**Calculated densities for crystals with the zinc-blende structure**

Here are 11 crystals with the zinc-blende structure with their densities. These values come from r2SCAN+D4 calculations run in the unnamed plane-wave code. Only the mean atomic mass is not a result of the calculations, since it is just the formula weight divided by the number of atoms.

| crystal | density (g/cm³) | mean atomic mass (u) |
|---|---|---|
| GaSb | 5.590 | 95.74 |
| CuI | 5.878 | 95.22 |
| InP | 4.745 | 72.90 |
| GaAs | 5.346 | 72.32 |
| CdS | 4.777 | 72.23 |
| AlAs | 3.732 | 50.95 |
| GaP | 4.178 | 50.35 |
| ZnS | 4.182 | 48.72 |
| BAs | 5.257 | 42.87 |
| BP | 3.004 | 20.89 |
| SiC | 3.243 | 20.05 |

Density and mean atomic mass broadly move in the same direction in this set: a higher density tends to come with a higher mean atomic mass. For BAs and AlAs, the density is 5.257 g/cm³ and 3.732 g/cm³, and the mean atomic mass is 42.87 u and 50.95 u. Here the crystal with the higher density has the lower mean atomic mass, against the tendency. The atoms of AlAs are heavier than those of BAs, yet AlAs is the less dense of the two. The reason is that they take up more room: 22.7 Å³ per atom against 13.5 Å³. Of all the entries, BP has the lowest density (3.004 g/cm³), while CuI has the highest (5.878 g/cm³).